The values in the following table, the effective electron mass and formation energy of 8 crystals that contain lanthanum, were obtained from PBE calculations in VASP. Unlike the other columns, the mean atomic mass is not calculated but taken from the chemical formula.

| crystal | structure | electron mass (mₑ) | mean atomic mass (u) | formation energy (eV/atom) |
|---|---|---|---|---|
| La2SnPbS6 | I4/m | 0.88 | 80 | -1.05 |
| La2MgP2Te | P-6m2 | 0.83 | 82 | -1.07 |
| LaNbPb2O6 | Amm2 | 0.59 | 74 | -2.25 |
| K2La2ZrSn3O12 | I4mm | 0.38 | 50 | -2.40 |
| LaScTa2O8 | I-4 | 3.14 | 56 | -3.14 |
| La2ScAlO6 | R3 | 1.02 | 45 | -3.19 |
| RbLaZrHfO6 | Amm2 | 0.76 | 59 | -3.24 |
| LaAlO3 | cubic perovskite | 0.58 | 43 | -3.31 |

The formation energy and the mean atomic mass largely go together: a higher formation energy usually comes with a higher mean atomic mass. Not every pair fits, however. Compared with RbLaZrHfO6, K2La2ZrSn3O12 has the higher formation energy, -2.40 eV/atom against -3.24 eV/atom, and still its mean atomic mass of 50 u is lower than the 59 u of RbLaZrHfO6. The formation energy ranges from -3.31 eV/atom for LaAlO3 up to -1.05 eV/atom for La2SnPbS6.